The following table gives calculated values of the longitudinal speed of sound, minimum optical phonon frequency, electron–phonon coupling constant and elastic constant C44 for 13 crystals of four elements. All calculations were carried out with PBEsol in the unnamed code.

| crystal | structure | longitudinal speed of sound (km/s) | min. optical phonon at Γ (cm⁻¹) | electron–phonon coupling λ | C44 (GPa) |
|---|---|---|---|---|---|
| In2Ni2SnSb | P-4m2 | 4.13 | 72 | 0.3 | 33.3 |
| Zr2Ta2CN | P3m1 | 5.19 | 58 | 0.6 | 41.9 |
| InNiAuSn | P3m1 | 3.85 | 102 | 0.4 | 52.3 |
| BaAuSi2Ge | I4mm | 4.33 | 90 | 0.4 | 56.6 |
| Al3NiAgIr | P4mm | 5.30 | 68 | 0.3 | 86.0 |
| TiAlCuRh | F-43m | 5.87 | 117 | 0.6 | 94.2 |
| TiTaIrMo | F-43m | 5.47 | 163 | 0.2 | 102.3 |
| ZrHf2WN4 | P3m1 | 6.08 | 66 | 0.8 | 122.0 |
| HfMoPC | P3m1 | 6.28 | 131 | 0.5 | 122.8 |
| ZrTa3Al2C2 | P3m1 | 5.91 | 65 | 0.3 | 144.0 |
| HfTaNb2N4 | P-6m2 | 7.15 | 87 | 0.2 | 183.1 |
| TaWSi2Ge2 | P4mm | 6.13 | 128 | 0.2 | 189.8 |
| HfNb2CN2 | P-3m1 | 7.23 | 113 | 1.6 | 217.0 |

In most cases, a crystal with a higher elastic constant C44 than another also had a higher longitudinal speed of sound. This did not hold for InNiAuSn and In2Ni2SnSb. The elastic constant C44 of InNiAuSn was higher (52.3 GPa against 33.3 GPa), while its longitudinal speed of sound was lower (3.85 km/s against 4.13 km/s). Averaged over the 4 crystals that contain hafnium, the elastic constant C44 came to 161.2 GPa, against 88.9 GPa for the remaining crystals. The elastic constant C44 ranged from 33.3 GPa for In2Ni2SnSb to 217.0 GPa for HfNb2CN2.